Computed formation energy and mean nearest-neighbour distance for crystals of four elements

We calculated the formation energy and mean nearest-neighbour distance of 9 crystals of four elements with PBEsol, using VASP 6.6.1, and the results are given below.

```
crystal,structure,formation energy (eV/atom),mean nearest-neighbour distance (Å)
SrRhPbO4,I4mm,-1.5176,2.10
AlCuBrN,I2_12_12_1,-0.5852,2.02
Ta2Si3Ge3C2,R3m,0.3891,2.14
CaMgAgN,F-43m,0.1946,2.79
Ta3Nb3C2N4,Pmm2,-1.0241,2.21
CoNiSiGe,P2_1/m,-0.4694,2.28
CdAg2SnS4,Ama2,-0.3424,2.45
LaAl2BiO6,P4/nbm,-2.8183,2.01
SiGeSn2O8,P-4m2,-1.7243,1.71
```

For mean nearest-neighbour distance, the extremes were CaMgAgN at 2.79 Å and SiGeSn2O8 at 1.71 Å. A higher formation energy tended to go with a larger mean nearest-neighbour distance. This did not hold for Ta2Si3Ge3C2 and CoNiSiGe. Ta2Si3Ge3C2 had a higher formation energy (0.3891 eV/atom, against -0.4694 eV/atom for CoNiSiGe), and yet its mean nearest-neighbour distance was smaller: 2.14 Å against 2.28 Å. These calculations did not show whether all of these crystals can be made, and some exist only on paper.